Table of elastic constant C44, elastic constant C13 and maximum zone-centre phonon frequency without LO shift for crystals of space group I4/mmm that contain sulfur

Listed are 10 crystals of space group I4/mmm that contain sulfur with their elastic constant C44, elastic constant C13 and maximum zone-centre phonon frequency without LO shift, all computed at the MACE-MPA-0 level in MACE.

```
crystal   C44 (GPa)  C13 (GPa)  max. phonon at Γ, no LO shift (cm⁻¹)
CdFe4P4S      15.80         59                                   600
Nb2S5          4.41         36                                   442
Ca5S4O        32.89         23                                   407
Ce2CuS4        9.41         40                                   403
ScCu2PS2       5.01         47                                   324
YCu2PS2        4.33         34                                   286
Pb3Te2S       12.23         14                                   187
In3Te2S       10.49         22                                   168
Sn3Te2S       10.64         14                                   167
Ge3Te2S       16.32         13                                   159
```

The maximum zone-centre phonon frequency without LO shift is highest for CdFe4P4S and lowest for Ge3Te2S, at 600 cm⁻¹ and 159 cm⁻¹. Maximum zone-centre phonon frequency without LO shift and elastic constant C13 tend to rise together: a higher maximum zone-centre phonon frequency without LO shift mostly means a higher elastic constant C13. Nb2S5 and ScCu2PS2 run against the tendency. Nb2S5 has the higher maximum zone-centre phonon frequency without LO shift, 442 cm⁻¹ against 324 cm⁻¹, yet the lower elastic constant C13, 36 GPa against 47 GPa.